This page collects calculated maximum atomic spin moment and density for 7 crystals of space group Pm-3m. The calculations used PBE as implemented in CP2K 2026.2.

\begin{tabular}{lrr}
\hline
crystal & max. spin moment of an atom (μB) & density (g/cm³) \\
\hline
CdCo3N & 1.194 & 8.79 \\
HgRu3C & 0.298 & 12.24 \\
Co3AlB & 0.419 & 6.72 \\
Fe3PdN & 2.667 & 8.26 \\
HfCr3N4 & 2.910 & 8.19 \\
GaFe3N & 1.898 & 7.57 \\
V3InN4 & 1.451 & 6.60 \\
\hline
\end{tabular}

In this set, the maximum atomic spin moment does not follow the density in any clear way. The density is highest for HgRu3C and lowest for V3InN4, with values of 12.24 g/cm³ and 6.60 g/cm³.

PBE typically overestimates volumes by a small amount, so the densities it gives are slightly underestimated.